**Change in volume per atom and maximum gap near the Fermi level for a set of point defects in crystals that contain copper**

For each of 8 point defects in crystals that contain copper the table gives change in volume per atom and maximum gap near the Fermi level from PBEsol calculations run in Quantum ESPRESSO.

```
crystal	crystal structure	defect	change in volume (%)	max. gap near the Fermi level (eV)
AlInCu2O4	P-3m1	Mg-doped, cell of 32 atoms	1.2	0.4
Cu4BrCl3	P3m1	Se-doped, cell of 32 atoms	0.8	0.5
Cu2O	Pn-3m	25% N	-0.7	0.8
CuI	zinc blende	Se-doped, cell of 32 atoms	-2.0	1.2
BaCu2O2	I4_1/amd	12.5% H	-0.1	1.4
YCuO2	R-3m	25% Cd	2.4	1.4
NbCu3S4	P-43m	6.25% P	0.0	1.5
Cs3CuO	P6_3/mmc	F-doped, cell of 30 atoms	0.4	1.6
```

Here the change in volume per atom gives no clear indication of the maximum gap near the Fermi level. YCuO2 with 25% Cd has the largest change in volume per atom in the table (2.4 %), and Se-doped CuI has the smallest change in volume per atom (-2.0 %).